### Crystals that contain nickel: formation energy, Poisson's ratio, shear modulus and transverse speed of sound

The table below covers 19 crystals that contain nickel and gives the formation energy, Poisson's ratio, shear modulus and transverse speed of sound of each. MACE-MPA-0 calculations in MACE 0.3.16 supply every value.

```
crystal,formation energy (eV/atom),Poisson's ratio,shear modulus (GPa),transverse speed of sound (km/s)
Al5CoNi4 (Cmmm),-0.645,0.309,76.4,3.578
Ti2Ni2SiGe (P2_1/m),-0.765,0.288,79.5,3.540
FeCoNi6 (P4/mmm),-0.034,0.289,105.7,3.474
MnFe4Co6Ni4Pd (Fmmm),-0.002,0.289,80.0,3.038
YCoNi4 (Cmmm),-0.260,0.292,69.7,3.007
CoNiCu (P3m1),0.056,0.299,80.0,2.998
Ni3RuSi3Ge (R3),-0.444,0.336,66.7,2.992
CoNi6Pd (Pmm2),0.036,0.321,81.5,2.960
MnFe2Ni6Pt3 (Pmm2),-0.200,0.297,96.9,2.830
FeCo2Ni (Cmmm),0.027,0.323,68.2,2.812
CoNiIrSi6 (I4mm),-0.462,0.373,48.6,2.775
Fe3CoNiPt (P4mm),-0.058,0.324,73.2,2.626
Mg4Ni3 (C2/m),-0.058,0.338,24.5,2.487
CoNi3SiGe (P3m1),-0.345,0.389,44.8,2.332
In3Ni2Cu (Cmmm),-0.132,0.292,41.9,2.282
NiPd3Pt2Si3 (Pm),-0.665,0.376,49.9,2.108
InNi (CsCl type),-0.097,0.360,36.5,1.988
HfNiGe2 (Pmn2_1),-0.367,0.359,32.0,1.810
InNiAuSn (P3m1),-0.208,0.337,30.3,1.744
```

- Crystals with a higher transverse speed of sound mostly have a higher shear modulus as well.
- The tendency does not hold for Al5CoNi4 and MnFe2Ni6Pt3. Although Al5CoNi4 has a higher transverse speed of sound (3.578 km/s, against 2.830 km/s for MnFe2Ni6Pt3), its shear modulus of 76.4 GPa is lower than the 96.9 GPa of MnFe2Ni6Pt3.
- The transverse speed of sound ranges from 1.744 km/s for InNiAuSn to 3.578 km/s for Al5CoNi4.
- The mean transverse speed of sound is 2.005 km/s among the 3 crystals that contain indium and 2.835 km/s among the others.
- MnFe2Ni6Pt3 and CoNiIrSi6 match closely in transverse speed of sound (2.830 km/s against 2.775 km/s) and still differ clearly in shear modulus (96.9 GPa against 48.6 GPa).